Using GPAW 26.7.0 with PBE, I calculated the densities of states near the Fermi level of 11 crystals of three elements, as listed below. I used structures that had been relaxed beforehand with PBEsol. The mean atomic mass was derived from the formula rather than from the runs.

| crystal | DOS within 0.2 eV of the Fermi level (states/eV per atom) | mean atomic mass (u) |
|---|---|---|
| HfTaN2 (R3m) | 0.430 | 96.9 |
| SiGe2Pb (P3m1) | 0.188 | 95.1 |
| InAuS2 (P3m1) | 0.183 | 94.0 |
| ZnSnSe2 (R-3m) | 0.148 | 85.5 |
| Al2CuPt (P2_1) | 0.257 | 78.1 |
| KCoSe2 (C2/c) | 0.685 | 64.0 |
| YTi3N (Pm-3m) | 1.159 | 49.3 |
| CoRuSi4 (P4/mmm) | 0.415 | 45.4 |
| FeCo3Si4 (R3) | 0.663 | 43.1 |
| CaGaN (P4/nmm) | 0.146 | 41.3 |
| Si4GeC3 (P-4m2) | 0.180 | 27.6 |

In this table the density of states near the Fermi level and the mean atomic mass showed no clear relation. Of all the crystals in the table, YTi3N came out with the highest density of states near the Fermi level, 1.159 states/eV per atom, while CaGaN came out with the lowest density of states near the Fermi level, 0.146 states/eV per atom.